Crystals that contain oxygen: band gaps

This table covers 10 crystals that contain oxygen. The columns give band gaps, calculated with PBEsol in GPAW 26.7.0. The structures used here come from a relaxation with r2SCAN. That step came first. Unlike the other values, the mean atomic mass is fixed by the formula.

| crystal | structure | band gap (eV) | mean atomic mass (u) |
|---|---|---|---|
| VCoO4 | Cmmm | 0.0 | 29 |
| MgSn2O3 | P3m1 | 1.2 | 52 |
| HfSiGe2Sn4O16 | Fmmm | 1.4 | 45 |
| LaCuO2 | R-3m | 2.4 | 59 |
| ScTaO4 | I-4m2 | 2.5 | 48 |
| HfSnO4 | Pmma | 2.9 | 60 |
| NaHf2BiO6 | R3 | 3.2 | 68 |
| Mg2TiSiO6 | R3 | 3.4 | 22 |
| NaReO4 | I4_1/a | 3.5 | 46 |
| SiO2 | P3_221 | 5.9 | 20 |

In this table, the band gap does not follow the mean atomic mass in any clear way.